For 7 crystals of space group Imm2, the table gives the maximum zone-centre phonon frequency without LO shift, minimum optical phonon frequency and mean nearest-neighbour distance as calculated with PET-OMAD-S in UPET 0.3.1.

```
crystal        max. phonon at Γ, no LO shift (cm⁻¹)  min. optical phonon at Γ (cm⁻¹)  mean nearest-neighbour distance (Å)
ZrHf2Ti2N5                                    575.4                              124                                2.166
Si9Sn                                         492.4                               65                                2.370
Ti3Al6CuPt2                                   349.0                               65                                2.671
SrZrSi2Ge2                                    420.5                               32                                2.579
SiPb2                                         280.8                               12                                2.730
GeBi2Te2Se2                                   175.8                              -97                                2.780
La2Sc2Ga2InN7                                 615.1                             -274                                2.187
```

The crystals with a higher maximum zone-centre phonon frequency without LO shift mostly have a smaller mean nearest-neighbour distance. La2Sc2Ga2InN7 runs against this tendency: its maximum zone-centre phonon frequency without LO shift is higher than that of ZrHf2Ti2N5 (615.1 cm⁻¹ vs. 575.4 cm⁻¹), but its mean nearest-neighbour distance is larger (2.187 Å vs. 2.166 Å). In the table, the largest mean nearest-neighbour distance belongs to GeBi2Te2Se2 (2.780 Å) and the smallest mean nearest-neighbour distance to ZrHf2Ti2N5 (2.166 Å). Negative frequencies in the table denote imaginary modes, indicating that the structure is not stable in this form.